Films that contain oxygen: mean nearest-neighbour distance and surface energy

The numbers below are calculated, not measured: mean nearest-neighbour distance and surface energy for 13 films that contain oxygen, obtained with MACE-MPA-0+D3(BJ) in MACE.

```
crystal	crystal structure	film	mean nearest-neighbour distance (Å)	surface energy (J/m²)
MgHf2O5(001)	Cmcm	10.5 Å	1.9728	1.9
YCrO3(100)	Pnma	11.1 Å	2.0254	1.8
ZrSnO4(001)	I4_1/amd	6.9 Å	2.0277	1.7
GeO2(001)	P4_12_12	5.4 Å	1.7146	1.5
CdSnO3(11-20)	R-3	5.5 Å	2.0759	1.3
NaLuO2(001)	I4_1/amd	10.1 Å	2.2066	1.3
ZnO(11-20)	wurtzite	6.6 Å	1.9326	1.2
ZrO2(100)	P4_2/mnm	4.9 Å	1.9869	1.2
InCuO2(11-20)	R-3m	5.0 Å	1.9049	1.2
Na2PbO2(010)	P2_12_12_1	6.8 Å	2.2090	1.1
MgBeO2(11-20)	P3m1	6.1 Å	1.6526	1.0
Ag2O(111)	Pn-3m	5.4 Å	2.0877	0.8
TiO2(110)	P4_2/mnm	12.9 Å	1.8747	0.7
```

In this table I can't see any clear relation between mean nearest-neighbour distance and surface energy. Of all the entries, TiO2(110) has the lowest surface energy (0.7 J/m²), while MgHf2O5(001) has the highest (1.9 J/m²). MgHf2O5(001) and ZrO2(100) have nearly the same mean nearest-neighbour distance (1.9728 Å and 1.9869 Å), but their surface energy differs clearly: 1.9 J/m² against 1.2 J/m².